# Debye temperature and lattice parameter a calculated for crystals with the fcc structure

This table reports the Debye temperature and lattice parameter a of 17 crystals with the fcc structure, calculated with MACE-MPA-0 using MACE 0.3.16.

| crystal | elastic Debye temperature (K) | a (Å) |
|---|---|---|
| Fe | 432 | 3.453 |
| Co | 513 | 3.520 |
| Hf | 180 | 4.464 |
| Pm | 178 | 5.171 |
| Pb | 101 | 5.001 |
| Sc | 335 | 4.624 |
| Ag | 208 | 4.162 |
| Rh | 482 | 3.839 |
| Ir | 437 | 3.857 |
| Pt | 208 | 3.977 |
| Ru | 579 | 3.829 |
| Au | 134 | 4.167 |
| Tc | 370 | 3.888 |
| Cu | 333 | 3.640 |
| Mg | 338 | 4.508 |
| Y | 228 | 5.061 |
| Al | 419 | 4.039 |

There is a general tendency for the Debye temperature to be lower where the lattice parameter a is larger. Compared with Au, Y has a larger lattice parameter a (5.061 Å vs. 4.167 Å) and still a higher Debye temperature (228 K vs. 134 K), contrary to the trend. Likewise, Mg shows the larger lattice parameter a when compared with Pt (4.508 Å and 3.977 Å, respectively), but its Debye temperature is higher (338 K against 208 K). The smallest lattice parameter a is found for Fe (3.453 Å), the largest lattice parameter a for Pm (5.171 Å). A similar lattice parameter a does not guarantee a similar Debye temperature: Pt and Al have 3.977 Å and 4.039 Å, respectively, but 208 K and 419 K.